### Volume per atom and Young's modulus of crystals of space group Cm

Calculated values of the volume per atom and Young's modulus for 13 crystals of space group Cm are summarized below. The calculations used Stillinger-Weber as implemented in LAMMPS 22 Jul 2025.

| crystal | volume per atom (Å³) | Young's modulus (GPa) |
|---|---|---|
| Zn6TeS5 | 21.4 | 85.0 |
| Zn5Te3Se2 | 26.1 | 78.5 |
| Zn4HgSe2S3 | 22.0 | 74.8 |
| Zn7Hg2Te6S3 | 26.5 | 69.1 |
| ZnCdHgSe3 | 26.1 | 66.1 |
| Hg5SeS4 | 25.7 | 61.7 |
| ZnHg3S4 | 23.7 | 60.3 |
| Cd3HgTe2SeS | 29.9 | 59.1 |
| Zn3Cd3Te5S | 29.4 | 58.9 |
| ZnHg3Se4 | 26.7 | 56.1 |
| HgCdTe2 | 33.8 | 45.1 |
| ZnCdHg4Te6 | 32.8 | 43.5 |
| ZnHg3Te4 | 32.3 | 42.6 |

Of all entries, HgCdTe2 shows the largest volume per atom and Zn6TeS5 the smallest, at 33.8 Å³ and 21.4 Å³ respectively. The Young's modulus and the volume per atom broadly move in opposite directions: a higher Young's modulus usually goes with a smaller volume per atom. Compared with ZnHg3S4, Zn7Hg2Te6S3 has a higher Young's modulus (69.1 GPa versus 60.3 GPa) but a volume per atom that is larger (26.5 Å³ versus 23.7 Å³), contrary to the general tendency. Cd3HgTe2SeS and ZnHg3Se4 also depart from the trend. Although Cd3HgTe2SeS has the higher Young's modulus of the two, 59.1 GPa compared with 56.1 GPa, its volume per atom is larger, 29.9 Å³ against 26.7 Å³. The 5 crystals that contain cadmium have a mean volume per atom of 30.4 Å³, the others one of 25.6 Å³.